Calculated density of states near the Fermi level and distance to the site's neighbours of point defects in crystals that contain beryllium

In the table below, 7 point defects in crystals that contain beryllium are listed together with their density of states near the Fermi level and distance to the site's neighbours, which were calculated with PBEsol using GPAW.

| crystal | crystal structure | defect | DOS within 0.4 eV of the Fermi level (states/eV per atom) | mean distance to neighbours (Å) |
|---|---|---|---|---|
| TaVBe2B2 | P-6m2 | W-doped, cell of 24 atoms | 0.18 | 2.3832 |
| LiBeCuIr | F-43m | Ag-doped, cell of 32 atoms | 0.26 | 2.4525 |
| ZnBe4Cu | F-43m | 25% Pt | 0.13 | 2.5572 |
| BeAu | P2_13 | 25% In | 0.22 | 2.6232 |
| Be4GaRe | F-43m | Cd-doped, cell of 24 atoms | 0.47 | 2.6524 |
| TiBe12 | I4/mmm | Hf-doped, cell of 52 atoms | 0.20 | 2.7083 |
| Be4CdAu3 | R3 | 25% Zn | 0.20 | 2.8309 |

No consistent connection is found between the distance to the site's neighbours and the density of states near the Fermi level of the crystals listed.